Computed mean nearest-neighbour distances of crystals of two elements

This table holds calculated values, not measured ones: the mean nearest-neighbour distances of 9 crystals of two elements, obtained with PBEsol in Quantum ESPRESSO. The mean atomic mass is not a result of the calculations. It follows from the formula.

```
crystal            mean nearest-neighbour distance (Å)  mean atomic mass (u)
BAs (R-3m)                                        1.91                  42.9
MoN (zinc blende)                                 1.99                  55.0
In2O3 (P3_121)                                    2.13                  55.5
V3N (P-6m2)                                       2.18                  41.7
Si3Sn (P-3m1)                                     2.41                  50.7
Cu3Si (Fm-3m)                                     2.47                  54.7
AgW (Cmmm)                                        2.65                 145.9
Nb3Pt4 (I4/mmm)                                   2.71                 151.3
Au2I3 (R-3c)                                      2.89                 154.9
```

- I find the largest mean nearest-neighbour distance for Au2I3, 2.89 Å, and the smallest for BAs, 1.91 Å.
- Crystals with a higher mean atomic mass mostly have a larger mean nearest-neighbour distance as well.
- The tendency does not hold for MoN and V3N. The mean atomic mass of MoN is 55.0 u and that of V3N is 41.7 u, but the mean nearest-neighbour distance of MoN, 1.99 Å, is smaller than the 2.18 Å of V3N.
- The same kind of exception occurs with In2O3 and Si3Sn. Although In2O3 has a higher mean atomic mass (55.5 u, versus 50.7 u for Si3Sn), its mean nearest-neighbour distance is smaller, namely 2.13 Å versus 2.41 Å.
- In mean atomic mass, MoN and Cu3Si are nearly twins (55.0 u and 54.7 u). In mean nearest-neighbour distance they are not, with 1.99 Å for MoN and 2.47 Å for Cu3Si.